Exercise on crystals of three elements: shear modulus, minimum optical phonon frequency, mean nearest-neighbour distance and maximum zone-centre phonon frequency without LO shift

Using UPET at the PET-OMat-S level, we computed the shear modulus, minimum optical phonon frequency, mean nearest-neighbour distance and maximum zone-centre phonon frequency without LO shift of 8 crystals of three elements. The table collects these results.

\begin{tabular}{lrrrr}
\hline
crystal & shear modulus (GPa) & min. optical phonon at Γ (cm⁻¹) & mean nearest-neighbour distance (Å) & max. phonon at Γ, no LO shift (cm⁻¹) \\
\hline
TaNbW2 (P4mm) & 70 & 111.89 & 2.789 & 230.0 \\
RuWO5 (Pmma) & 109 & 89.80 & 1.918 & 790.4 \\
ZrSbH3 (Cmcm) & 15 & -39.58 & 1.990 & 1232.8 \\
Zr3CN2 (C2/m) & 150 & 151.41 & 2.305 & 573.8 \\
V4SeS7 (R3m) & 25 & 81.76 & 2.325 & 385.6 \\
Sn7TeSe6 (C2/m) & 21 & -37.12 & 3.026 & 141.2 \\
V2PSe (P-6m2) & 92 & 212.37 & 2.431 & 363.6 \\
Ni3RuSi2 (P-3m1) & 67 & 140.09 & 2.368 & 380.9 \\
\hline
\end{tabular}

The maximum zone-centre phonon frequency without LO shift ranges from 141.2 cm⁻¹ for Sn7TeSe6 to 1232.8 cm⁻¹ for ZrSbH3. Crystals with a larger mean nearest-neighbour distance mostly have a lower maximum zone-centre phonon frequency without LO shift, although this is a tendency rather than a strict rule. A counterexample is found in ZrSbH3 and RuWO5: 1.990 Å against 1.918 Å in mean nearest-neighbour distance, so ZrSbH3 has the larger mean nearest-neighbour distance, but 1232.8 cm⁻¹ against 790.4 cm⁻¹ in maximum zone-centre phonon frequency without LO shift, so its maximum zone-centre phonon frequency without LO shift is higher. Among the crystals that contain selenium, 3 in number, the maximum zone-centre phonon frequency without LO shift averages 296.8 cm⁻¹. The other crystals average 641.6 cm⁻¹.

A frequency printed with a minus sign in this table is not a real negative frequency. It marks an imaginary one, and that is the sign that the structure is unstable in this form.